## Calculated shear modulus, Poisson's ratio, elastic constant C12 and elastic constant C44 of crystals of space group R-3 that contain oxygen

None of the numbers below were measured. The shear modulus, Poisson's ratio, elastic constant C12 and elastic constant C44 of these 7 crystals of space group R-3 that contain oxygen were calculated with PET-OMat-S in UPET.

| crystal | shear modulus (GPa) | Poisson's ratio | C12 (GPa) | C44 (GPa) |
|---|---|---|---|---|
| HfZnO3 | 29.24 | 0.41 | 153.49 | 18 |
| HfPdO3 | 46.65 | 0.35 | 152.41 | 49 |
| HfCoO3 | 59.21 | 0.33 | 152.02 | 53 |
| MgRuO3 | 49.61 | 0.35 | 117.07 | 77 |
| FeNiC2O6 | 55.34 | 0.29 | 86.51 | 43 |
| LiAlC2O6 | 48.28 | 0.24 | 40.71 | 20 |
| KSbN2O8 | 32.19 | 0.19 | 25.84 | 30 |

HfZnO3 has the highest Poisson's ratio in the table, at 0.41, and KSbN2O8 the lowest, at 0.19. There is a clear tendency here for a higher Poisson's ratio to come with a higher elastic constant C12. Compare MgRuO3 with HfCoO3. MgRuO3 has a higher Poisson's ratio, 0.35 against 0.33, and still its elastic constant C12, at 117.07 GPa, is lower than that of HfCoO3, at 152.02 GPa. The 3 crystals that contain hafnium have a mean Poisson's ratio of 0.36, compared with 0.27 for the rest.